Crystals that contain oxygen, with band gap and effective electron mass

We calculated the band gap and effective electron mass of 17 crystals that contain oxygen with vdW-DF2, using SIESTA 5.4.2. The table collects the results. The crystal structures were relaxed beforehand with PBEsol, a different method from the one used here. Mean atomic mass is given for reference. It is determined by the formula, not computed.

| crystal | structure | mean atomic mass (u) | band gap (eV) | electron mass (mₑ) |
|---|---|---|---|---|
| LaSeO | Cmce | 78 | 0.70 | 0.49 |
| La4Se3SO4 | Cm | 74 | 0.86 | 0.46 |
| LuYO3 | R-3c | 62 | 3.32 | 0.51 |
| LuScO3 | R-3c | 54 | 3.14 | 0.76 |
| Sr2TiPbO6 | I4/m | 53 | 1.65 | 0.38 |
| Lu2Ti2O7 | Fd-3m | 51 | 2.65 | 1.08 |
| BaSrZr2O6 | Amm2 | 50 | 3.34 | 0.53 |
| Y2HfTiO7 | Imma | 47 | 2.97 | 1.45 |
| MgZn4CdO6 | Cm | 41 | 1.10 | 0.19 |
| SrCaZr2O6 | Amm2 | 41 | 3.61 | 0.84 |
| HfSiGe2O8 | C2/m | 40 | 2.21 | 0.35 |
| ScAlIn2O6 | R3 | 40 | 3.02 | 0.35 |
| AlGaO3 | C2/m | 29 | 3.48 | 0.33 |
| CaCdS2O8 | Amm2 | 29 | 3.51 | 0.52 |
| Si2GeO6 | C2 | 25 | 4.63 | 0.55 |
| Li2FeO3 | Cmc2_1 | 20 | 0.39 | 4.29 |
| Si2CO6 | C222 | 18 | 5.95 | 0.74 |

Sorting by effective electron mass does not bring the band gap into any clear order. The effective electron mass ranges from 0.19 mₑ for MgZn4CdO6 up to 4.29 mₑ for Li2FeO3.